This table holds 11 crystals of space group Im-3m. For each one it gives the elastic constant C12, elastic constant C11 and density, as calculated with PET-MAD-S 1.6 in UPET.

\begin{tabular}{lrrr}
\hline
crystal & C12 (GPa) & C11 (GPa) & density (g/cm³) \\
\hline
Ti7Nb & 113.1 & 70.51 & 5.102 \\
TiV3Rh12 & 169.7 & 359.46 & 11.001 \\
Li7Mg & 13.0 & 15.72 & 0.716 \\
LiMg7 & 32.6 & 40.66 & 1.671 \\
ZrV3Rh12 & 167.7 & 357.67 & 11.075 \\
Ta3W5 & 145.6 & 299.81 & 18.263 \\
NbV3Rh12 & 172.8 & 368.88 & 11.225 \\
Li3Mg5 & 26.2 & 36.28 & 1.417 \\
Ga3Ir4Si & 203.2 & 205.31 & 15.313 \\
Nb3W5 & 130.4 & 293.71 & 14.883 \\
V3W5 & 150.7 & 339.51 & 14.845 \\
\hline
\end{tabular}

The table shows a trend. When the elastic constant C11 is higher, the elastic constant C12 is mostly higher too. Among the departures from this tendency is ZrV3Rh12. Its elastic constant C11 of 357.67 GPa exceeds the 205.31 GPa of Ga3Ir4Si, whereas its elastic constant C12 (167.7 GPa) is lower than the 203.2 GPa found for Ga3Ir4Si. The elastic constant C12 averages 23.9 GPa over the 3 crystals that contain magnesium. Over the other crystals it averages 156.7 GPa.